The following 9 crystals that contain hafnium were calculated with SevenNet-l3i5, using SevenNet 0.13.0. For each crystal the table shows the formation energy, mean nearest-neighbour distance, Young's modulus and density.

| crystal | structure | formation energy (eV/atom) | mean nearest-neighbour distance (Å) | Young's modulus (GPa) | density (g/cm³) |
|---|---|---|---|---|---|
| Hf2Sn2SeS7 | Cm | −0.94 | 2.58 | 49.86 | 5.081 |
| HfGeO4 | F-43m | −2.48 | 1.78 | 49.89 | 3.405 |
| HfPbO2F2 | R3m | −2.84 | 2.17 | 102.56 | 8.863 |
| BaCaHf2O6 | Pm | −3.33 | 2.18 | 103.60 | 7.228 |
| HfAl2PbO6 | P-3m1 | −2.54 | 1.94 | 142.25 | 7.138 |
| Ba4ZrHfPb2O12 | I4/mmm | −2.50 | 2.29 | 188.00 | 7.505 |
| Hf2GeSnO8 | P2 | −2.54 | 1.97 | 188.89 | 8.041 |
| HfTiN | Pmn2_1 | −1.30 | 2.15 | 224.48 | 9.555 |
| HfTiNb2C4 | C2/m | −0.76 | 2.22 | 413.31 | 8.361 |

The Young's modulus and the density tend to go together in this table: a higher Young's modulus usually comes with a higher density. The trend does not hold for Ba4ZrHfPb2O12 and HfPbO2F2. The Young's modulus is 188.00 GPa for Ba4ZrHfPb2O12 and 102.56 GPa for HfPbO2F2, while the density is 7.505 g/cm³ and 8.863 g/cm³ respectively, so the density of Ba4ZrHfPb2O12 is lower.

Looking at the Young's modulus column, the largest value is 413.31 GPa for HfTiNb2C4 and the smallest is 49.86 GPa for Hf2Sn2SeS7. The mean Young's modulus is 129.20 GPa for the 6 crystals that contain oxygen and 229.22 GPa for all others. Calculations of this kind do not tell us whether all of these crystals can actually be made, and some of them exist only on paper.